**Tabulated electron affinity, ionisation energy and minimum direct gap for single layers that contain tellurium**

In the table that follows, 18 single layers that contain tellurium are listed together with their electron affinity, ionisation energy and minimum direct gap, as calculated with HSE06@PBE in GPAW 26.7.0. The structures used here had previously been relaxed with PBE+D3(BJ).

| crystal | electron affinity (eV) | ionisation energy (eV) | minimum direct gap (eV) |
|---|---|---|---|
| PtTe2 | 3.94 | 4.91 | 1.61 |
| As2Te3 | 3.94 | 4.98 | 1.23 |
| Sb2Te3 | 3.83 | 5.03 | 1.21 |
| BiSb3Te5Se | 4.07 | 5.11 | 1.33 |
| Bi2SbAsTe5Se | 4.27 | 5.19 | 1.15 |
| Bi2Sb4Te6Se3 | 4.07 | 5.22 | 1.40 |
| In2Te5 | 3.69 | 5.34 | 1.86 |
| Bi4Sb2Te9 | 4.07 | 5.34 | 1.49 |
| Bi5SbTe9 | 4.09 | 5.51 | 1.63 |
| In2Sb2Te3Se3 | 4.74 | 5.67 | 1.32 |
| In6TeSe4S | 3.89 | 5.67 | 1.94 |
| Bi2Te3 | 4.09 | 5.67 | 1.84 |
| Bi2Te2S | 4.21 | 5.74 | 1.85 |
| BiSb3Te2Se4 | 4.43 | 5.79 | 1.58 |
| Bi4TeSe5 | 4.75 | 6.16 | 1.87 |
| Li2TeO3 | 1.19 | 6.48 | 5.59 |
| TeO2 | 3.08 | 6.74 | 3.69 |
| CdMoTeO6 | 4.32 | 8.95 | 4.78 |

The values of the ionisation energy extend from 4.91 eV, obtained for PtTe2, up to 8.95 eV, obtained for CdMoTeO6. The ionisation energy tends to be higher where the minimum direct gap is larger. The tendency does not hold for PtTe2 and In2Sb2Te3Se3. Here PtTe2 has the larger minimum direct gap (1.61 eV, against 1.32 eV for In2Sb2Te3Se3), but its ionisation energy, 4.91 eV, is lower than the 5.67 eV found for In2Sb2Te3Se3. In2Te5 and BiSb3Te2Se4 constitute a further case in which the tendency is not obeyed. Despite the larger minimum direct gap of In2Te5 (1.86 eV, as against 1.58 eV), the ionisation energy calculated for In2Te5, 5.34 eV, is lower than the 5.79 eV of BiSb3Te2Se4. The 3 crystals that contain oxygen have a mean ionisation energy of 7.39 eV, while the mean for the remaining crystals is 5.42 eV.